### Results for crystals of space group C2/m that contain aluminium: density and formation energy

Listed below are 9 crystals of space group C2/m that contain aluminium together with their density and formation energy, as calculated with PBE using VASP. The mean atomic mass in the table is not a calculated result but follows directly from the chemical formula.

```
crystal    density (g/cm³)  formation energy (eV/atom)  mean atomic mass (u)
Ti3Al8               3.378                      -0.349                  32.7
Y2Sc4AlN7            4.725                      -1.640                  34.5
NbAl5C6              4.134                       0.284                  25.0
AlNi5                7.939                      -0.271                  53.4
Al2Cu                4.439                      -0.091                  39.2
AlIn2Sb2P            5.499                       0.029                  88.5
ScAlInN3             5.713                      -0.810                  38.1
Al5Cu4Au             6.549                      -0.254                  58.6
Al5Co2Ir3           10.593                      -0.804                  82.9
```

The density and the mean atomic mass tend to rise together: where the density is higher, the mean atomic mass is mostly higher too. The trend does not hold for AlNi5 and AlIn2Sb2P. Although the density of AlNi5 is higher, at 7.939 g/cm³ compared with 5.499 g/cm³, its mean atomic mass is lower: 53.4 u against 88.5 u. Although its atoms are heavier, AlIn2Sb2P is the less dense of the two, because they take up more room: 26.729 Å³ per atom against 11.171 Å³ for AlNi5. Among these crystals, Al5Co2Ir3 has the highest density, at 10.593 g/cm³, and Ti3Al8 the lowest, at 3.378 g/cm³.